Density and mean nearest-neighbour distance across crystals that contain sulfur

The density and mean nearest-neighbour distance below are computed values. We got them with r2SCAN in VASP 6.6.1, for 10 crystals that contain sulfur.

| crystal | density (g/cm³) | mean nearest-neighbour distance (Å) |
|---|---|---|
| BaTeS2 (P-42_1m) | 4.952 | 2.659 |
| Zn4TeSe2S (Cm) | 5.173 | 2.420 |
| AlWSe2S2 (Cmmm) | 5.802 | 2.396 |
| TaNbS5 (Pmm2) | 3.557 | 2.258 |
| Ti4TeS3 (P-6m2) | 5.272 | 2.520 |
| BaSiSO6 (F-43m) | 5.174 | 1.846 |
| Zn3HgS4 (P6_3mc) | 5.184 | 2.364 |
| HfSnS4 (C2/c) | 4.803 | 2.466 |
| TaSN (P2_1/c) | 9.251 | 2.224 |
| Ag2HgSnSe2S2 (C2) | 5.958 | 2.516 |

The density runs from 3.557 g/cm³ for TaNbS5 up to 9.251 g/cm³ for TaSN. Sort by the mean nearest-neighbour distance and look at the density. It jumps around. No clear relation.